For 14 point defects in crystals that contain indium, the distance to the site's neighbours and maximum atomic spin moment were calculated with r2SCAN+D3(BJ)-ATM using the unnamed code, and the results are collected in the table below.

| crystal | crystal structure | defect | mean distance to neighbours (Å) | max. spin moment of an atom (μB) |
|---|---|---|---|---|
| Na3InP2O8 | C2/m | Si-doped, cell of 56 atoms | 1.6244 | 0.583 |
| In2Si2O7 | Fd-3m | Ga-doped, cell of 44 atoms | 1.9559 | 0.104 |
| In2O3 | R-3c | V-doped, cell of 40 atoms | 2.0596 | 1.599 |
| In2Ge2O7 | C2/m | Bi-doped, cell of 33 atoms | 2.0796 | 0.255 |
| InAgO2 | R-3m | Zn-doped, cell of 28 atoms | 2.1203 | 0.072 |
| MgInAg2F7 | Imma | Cd-doped, cell of 44 atoms | 2.2317 | 0.310 |
| NbInO4 | P2/c | Cd-doped, cell of 24 atoms | 2.2445 | 0.155 |
| CuInS2 | I-42d | Nb-doped, cell of 32 atoms | 2.4185 | 1.213 |
| InCuSe2 | I-42d | Rh-doped, cell of 32 atoms | 2.4633 | 1.238 |
| MgAlInSe4 | I-4 | Ge-doped, cell of 56 atoms | 2.5302 | 0.171 |
| Al5In2As4P3 | R3m | Sn-doped, cell of 42 atoms | 2.6302 | 0.161 |
| InBi3Se6 | Cm | Hf-doped, cell of 30 atoms | 2.7057 | 0.106 |
| In | I4/mmm | V-doped, cell of 32 atoms | 3.1901 | 3.133 |
| Ba3In2SeO5 | P4/mmm | P-doped, cell of 44 atoms | 3.8570 | 0.738 |

- At 3.133 μB, the maximum atomic spin moment of V-doped In exceeds that of every other entry, and at 0.072 μB, the maximum atomic spin moment of Zn-doped InAgO2 is below all the rest.
- Within this set, knowing the distance to the site's neighbours of a crystal says little about its maximum atomic spin moment.
- A near match in distance to the site's neighbours, 2.0596 Å for V-doped In2O3 and 2.0796 Å for Bi-doped In2Ge2O7, does not carry over to the maximum atomic spin moment, which is 1.599 μB and 0.255 μB respectively.